Band gap, mean nearest-neighbour distance and density for a set of crystals that contain sodium

Here are 10 crystals that contain sodium with their band gap, mean nearest-neighbour distance and density, all calculated with r2SCAN in the unnamed plane-wave code.

| crystal | band gap (eV) | mean nearest-neighbour distance (Å) | density (g/cm³) |
|---|---|---|---|
| NaLiSc2Te4 (P4/mmm) | 0.0 | 2.91 | 4.9 |
| NaIO4 (I4_1/a) | 2.7 | 1.90 | 4.2 |
| Na2LiCuSe2 (P-6m2) | 0.7 | 2.64 | 3.8 |
| NaAlGa (P4/nmm) | 0.0 | 2.80 | 3.1 |
| NaCr2S4 (P2/m) | 0.0 | 2.45 | 3.1 |
| NaBiO3 (R-3c) | 0.7 | 2.14 | 7.1 |
| NaLaZr2O6 (P4/mmm) | 3.7 | 2.22 | 5.2 |
| NaInSnO4 (Pmc2_1) | 2.3 | 2.11 | 6.1 |
| NaLaHf2O6 (P4/mmm) | 4.1 | 2.20 | 7.5 |
| NaInW2O8 (P2) | 3.5 | 1.89 | 7.2 |

Of the crystals in the table, 6 contain oxygen. Their mean band gap is 2.8 eV, against 0.2 eV for the others. The density and the band gap mostly go together. A higher density usually comes with a larger band gap. Compare NaBiO3 with NaIO4. The density is 7.1 g/cm³ for NaBiO3 and 4.2 g/cm³ for NaIO4. The band gap is 0.7 eV and 2.7 eV. So NaBiO3 has the higher density and yet the smaller band gap. These calculations do not show whether all of these crystals can be made, and some of them exist only on paper.